For 18 silicon vacancies in crystals that contain tin, the defect formation energy, outward shift of the neighbours and maximum shift of a host atom were calculated with MACE-MPA-0, using MACE, and are listed below.

```
crystal        crystal structure                                                defect  defect formation energy (eV)  mean outward shift of neighbours (Å)  max. shift of a host atom (Å)
Mg2SiSnN4                    I-4                          Si vacancy, cell of 39 atoms                         11.26                                 0.118                          0.140
Si5Ge6Sn                      Cm            Si vacancy (site 4 of 5), cell of 35 atoms                          2.11                                -0.223                          0.239
Si5SnC6                     P3m1            Si vacancy (site 2 of 5), cell of 47 atoms                          5.81                                 0.203                          0.257
SiSn                 zinc blende                          Si vacancy, cell of 31 atoms                          0.92                                -0.279                          0.279
Si8Ge3Sn                      Cm            Si vacancy (site 4 of 8), cell of 23 atoms                          2.33                                -0.173                          0.315
Si2GeSnO8                   Imm2            Si vacancy (site 1 of 2), cell of 35 atoms                         12.93                                 0.153                          0.318
Si2Sn                       P3m1  Si vacancy (next to 1 Si and 3 Sn), cell of 23 atoms                          1.09                                -0.297                          0.341
Si2Ge3Sn                    P3m1            Si vacancy (site 2 of 2), cell of 23 atoms                          1.72                                -0.238                          0.354
Si14SnC                    P-42m            Si vacancy (site 5 of 5), cell of 31 atoms                          1.35                                -0.347                          0.411
Si3Sn2                       R3m            Si vacancy (site 2 of 6), cell of 29 atoms                          1.09                                -0.380                          0.436
Si5Sn3                      Amm2            Si vacancy (site 1 of 4), cell of 31 atoms                          1.19                                -0.260                          0.477
Si7Sn                         Cm            Si vacancy (site 1 of 7), cell of 31 atoms                          2.56                                -0.244                          0.479
ZrHf2Si4SnO16               Immm            Si vacancy (site 2 of 2), cell of 23 atoms                         12.10                                 0.297                          0.591
Si5Ge2SnC4                    Cm            Si vacancy (site 1 of 5), cell of 23 atoms                          2.30                                 0.818                          0.861
Si3Ge2SnN8                    Pm            Si vacancy (site 1 of 3), cell of 27 atoms                          7.04                                -0.319                          1.606
Si3Ge4Sn                    P3m1           Si vacancy (next to 4 Si), cell of 31 atoms                          2.15                                -0.557                          1.999
SiGe2Sn                      R3m                          Si vacancy, cell of 27 atoms                          0.28                                -0.522                          2.043
Si3Ge5Sn2                    R3m            Si vacancy (site 1 of 3), cell of 29 atoms                          0.14                                -0.538                          2.050
```

Crystals with a larger outward shift of the neighbours tend to have a higher defect formation energy. The tendency does not hold for the Si vacancy in SiSn compared with the Si vacancy in Si3Ge4Sn. Although the outward shift of the neighbours of the Si vacancy in SiSn is larger, at -0.279 Å against -0.557 Å, its defect formation energy of 0.92 eV is lower than the 2.15 eV of the Si vacancy in Si3Ge4Sn.

For the 3 crystals that contain carbon, the mean outward shift of the neighbours is 0.225 Å. The remaining entries average -0.231 Å. The outward shift of the neighbours is largest for the Si vacancy in Si5Ge2SnC4, at 0.818 Å, and smallest for the Si vacancy in Si3Ge4Sn, at -0.557 Å.

Each defect is neutral, and its energy assumes that atoms are exchanged with the pure elements.